# Density of states near the Fermi level and mean nearest-neighbour distance of elemental crystals

PBE calculations in VASP 6.6.1 gave the density of states near the Fermi level and mean nearest-neighbour distance listed here for 9 elemental crystals.

\begin{tabular}{lrrr}
\hline
crystal & structure & DOS within 0.2 eV of the Fermi level (states/eV per atom) & mean nearest-neighbour distance (Å) \\
\hline
Ga & Cmce & 0.227 & 2.5314 \\
Sn & R-3 & 0.228 & 2.9001 \\
Pb & diamond & 0.307 & 3.0476 \\
Na & bcc & 0.453 & 3.6228 \\
Se & Pm-3m & 0.510 & 2.8313 \\
In & I4\_1/amd & 0.568 & 3.1155 \\
Sn & Cmce & 0.572 & 3.2465 \\
Al & Ia-3d & 0.754 & 2.5553 \\
Ir & Fd-3m & 1.812 & 2.6982 \\
\hline
\end{tabular}

At 1.812 states/eV per atom, the density of states near the Fermi level of Ir is the highest in the table. At 0.227 states/eV per atom, that of Ga is the lowest. In this table, mean nearest-neighbour distance and density of states near the Fermi level show no clear relation.